# Calculated band gaps of crystals of two elements

Using VASP 6.6.1 with M11, we computed band gaps for 8 crystals of two elements. The values follow. Prior to these runs, each structure was relaxed with r2SCAN+D3(BJ). Unlike the other columns, the mean atomic mass follows from the formula alone.

| crystal | structure | mean atomic mass (u) | band gap (eV) |
|---|---|---|---|
| CF4 | C2/c | 18 | 17.4 |
| SiF4 | C2/c | 21 | 16.3 |
| GeF4 | C2/c | 30 | 14.1 |
| SnF4 | C2/c | 39 | 11.3 |
| BeSe | wurtzite | 44 | 8.2 |
| BeSe | P-3m1 | 44 | 8.1 |
| BeSe | zinc blende | 44 | 7.7 |
| BeSe | NiAs type | 44 | 5.7 |

A larger band gap mostly goes with a lower mean atomic mass. Down the group, the band gap falls at each step: CF4 17.4 eV, SiF4 16.3 eV, GeF4 14.1 eV, SnF4 11.3 eV.